Calculated change in volume per atom, distance to the site's neighbours and density of states near the Fermi level of point defects in crystals that contain nitrogen

Listed here are 11 point defects in crystals that contain nitrogen together with their change in volume per atom, distance to the site's neighbours and density of states near the Fermi level. All values were obtained from PBEsol calculations carried out in VASP 6.6.1.

| crystal | crystal structure | defect | change in volume (%) | mean distance to neighbours (Å) | DOS within 0.4 eV of the Fermi level (states/eV per atom) |
|---|---|---|---|---|---|
| Zr2CN | R-3m | Ta-doped, cell of 28 atoms | -1.072 | 2.248 | 0.26 |
| ZrHfN2 | P-3m1 | Ti-doped, cell of 32 atoms | -0.950 | 2.222 | 0.27 |
| Zr2HfN3 | C2/m | 16.7% O | 0.219 | 2.342 | 0.33 |
| ScN | rock salt | 6.25% Zr | 0.247 | 2.224 | 0.07 |
| Hf3CN2 | P2/m | 25% O | 0.261 | 2.326 | 0.28 |
| RuWN | P4/nmm | 25% C | 1.056 | 2.083 | 0.63 |
| TiN | rock salt | 6.25% Zr | 1.893 | 2.173 | 0.39 |
| HfTiN2 | P4/mmm | Bi-doped, cell of 32 atoms | 3.034 | 2.290 | 0.37 |
| InBSbN | P3m1 | 25% Si, −1.2% biaxial strain in the (0001) plane | 4.031 | 1.946 | 0.18 |
| Hf4Nb2CN5 | P3m1 | 25% Sn | 5.124 | 2.772 | 0.27 |
| TaNbN2 | Pmm2 | Se-doped, cell of 24 atoms | 5.254 | 2.386 | 0.12 |

Among these crystals, RuWN with 25% C shows the highest density of states near the Fermi level (0.63 states/eV per atom), while ScN with 6.25% Zr shows the lowest (0.07 states/eV per atom). Knowing the distance to the site's neighbours of a crystal in this table gives little indication of its density of states near the Fermi level.